We run SIESTA with WC on 9 crystals of four elements and report their calculated net spin moments per atom in the table. Before these calculations, we relax the crystal structures with PBEsol. We derive the mean atomic mass from the formula, not from the calculations.

```
crystal,mean atomic mass (u),net moment per atom (μB)
La2MnCoPb2 (P-4m2),134.3,0.8
Co2Ni2Pt3Ru (P4mm),115.2,0.5
Ru2SnPb3O9 (P4/mmm),72.4,0.2
Mn3Ru3AsP2 (P-6),67.2,1.3
Sr2NiWO6 (Fm-3m),51.4,0.2
Na2TaMn3O8 (R-3m),37.1,0.9
Na2NbMn3O8 (R-3m),30.8,0.8
Na2VMn3O8 (R-3m),27.8,0.7
LiCoPO4 (I-4),23.0,0.4
```

The net spin moment per atom grows at every step of the series Na2VMn3O8 0.7 μB, Na2NbMn3O8 0.8 μB, Na2TaMn3O8 0.9 μB. Across the table, the net spin moment per atom gives no clear guide to the mean atomic mass.